# A worked example: minimum optical phonon frequency and minimum direct gap in crystals that contain zirconium

Here we look at 6 crystals that contain zirconium. For each one, the minimum optical phonon frequency and minimum direct gap were computed with PBE, using CP2K, and the results are collected in the table.

| crystal | structure | min. optical phonon at Γ (cm⁻¹) | minimum direct gap (eV) |
|---|---|---|---|
| KLaZrTiO6 | P2/m | -272 | 2.44 |
| ZrTiPb2O6 | I4/m | -90 | 2.26 |
| Zr2Pb3O7 | I4/mmm | -107 | 2.03 |
| Zr2N2O | I4/mmm | 157 | 1.94 |
| ZrSe2 | I-42d | 44 | 1.93 |
| ZrHf3Se8 | P-4m2 | -53 | 0.21 |

The largest minimum direct gap belongs to KLaZrTiO6 (2.44 eV), the smallest to ZrHf3Se8 (0.21 eV). Sort the rows by minimum optical phonon frequency and the minimum direct gap mostly drops as you go, so a higher minimum optical phonon frequency usually means a smaller minimum direct gap. Zr2N2O and ZrHf3Se8 run against this tendency. Zr2N2O has the higher minimum optical phonon frequency of the two (157 cm⁻¹ and -53 cm⁻¹), while its minimum direct gap is larger (1.94 eV and 0.21 eV).

Look first for negative entries among the phonon frequencies. Each one stands for an imaginary frequency, which shows that this form of the structure is not stable.